### Formation energy, volume per atom, density and Young's modulus of crystals that contain sulfur from calculation

Here we gather the calculated formation energy, volume per atom, density and Young's modulus of 12 crystals that contain sulfur. Every value was obtained with PBE using VASP.

| crystal | formation energy (eV/atom) | volume per atom (Å³) | density (g/cm³) | Young's modulus (GPa) |
|---|---|---|---|---|
| LuS (NiAs type) | -1.77 | 19.933 | 8.623 | 133 |
| TiPbSO2 (P4/mmm) | -1.73 | 15.719 | 6.742 | 163 |
| Be2Hg2SeS3 (P3m1) | -0.39 | 21.029 | 5.867 | 65 |
| Cd4HgS5 (R3m) | -0.53 | 26.277 | 5.122 | 46 |
| Be2HgS3 (P6_3mc) | -0.60 | 17.984 | 4.844 | 97 |
| Y4P3S (Pm-3m) | -1.81 | 22.317 | 4.470 | 150 |
| ZnBe3TeSe2S (Cm) | -0.66 | 19.385 | 4.390 | 105 |
| Zn4S3O (P-43m) | -0.89 | 17.997 | 4.310 | 90 |
| Zn3CdS4 (P3m1) | -0.74 | 21.584 | 4.200 | 71 |
| Ba2S3 (I4_1md) | -1.62 | 30.011 | 4.104 | 33 |
| K4SnS4 (P-43m) | -0.95 | 31.637 | 2.352 | 20 |
| LiBS2 (I-42d) | -0.80 | 14.875 | 2.285 | 99 |

TiPbSO2 stands out with a Young's modulus of 163 GPa, the highest in the table, while the Young's modulus of K4SnS4, at 20 GPa, is the lowest. If we order the crystals by Young's modulus, we see that those with a higher Young's modulus mostly have a smaller volume per atom, though not in every case. A counterexample is provided by Y4P3S, whose Young's modulus of 150 GPa is higher than the 90 GPa of Zn4S3O, while its volume per atom (22.317 Å³) is nevertheless larger than the 17.997 Å³ of Zn4S3O. LuS and Be2HgS3 also do not follow the pattern, since LuS has the higher Young's modulus of the two, 133 GPa to 97 GPa, while its volume per atom of 19.933 Å³ is larger than the 17.984 Å³ of Be2HgS3. Whether all of these crystals can be made is not something calculations of this kind can show, and a number of them exist only on paper.